# Crystals that contain silicon and their calculated density of states near the Fermi level and formation energy

In this experiment the density of states near the Fermi level and formation energy of 16 crystals that contain silicon were computed with RPBE, and GPAW 26.7.0 was used for all runs. The table collects the results.

\begin{tabular}{lrr}
\hline
crystal & DOS within 0.2 eV of the Fermi level (states/eV per atom) & formation energy (eV/atom) \\
\hline
ScIrSi3 (I4mm) & 0.31 & -0.588 \\
TaWSi4 (P4/mmm) & 0.22 & -0.338 \\
RuSi2 (fluorite) & 0.79 & -0.197 \\
NiSi2 (fluorite) & 0.30 & -0.309 \\
HfCoSi (half-Heusler) & 1.32 & -0.526 \\
BaSi2 (CdI2 type) & 0.32 & -0.312 \\
SrSi2 (CdI2 type) & 0.19 & -0.323 \\
CaSi2 (CdI2 type) & 0.18 & -0.331 \\
SiC (WC type) & 0.29 & 1.063 \\
NiIrSi2 (P4mm) & 0.41 & -0.448 \\
NiPtSi2 (P4mm) & 0.27 & -0.442 \\
NiPdSi2 (P4mm) & 0.31 & -0.388 \\
TaSiC2 (P3m1) & 0.28 & -0.015 \\
FeSi2 (P4/mmm) & 0.39 & -0.299 \\
LiSi2 (CdI2 type) & 0.40 & 0.064 \\
SiC (rock salt) & 0.16 & 0.522 \\
\hline
\end{tabular}

For this set of crystals, knowing the formation energy says little about the density of states near the Fermi level. The series CaSi2 -0.331 eV/atom, SrSi2 -0.323 eV/atom, BaSi2 -0.312 eV/atom replaces one element by the next one down its group at each step, and the formation energy increases every time.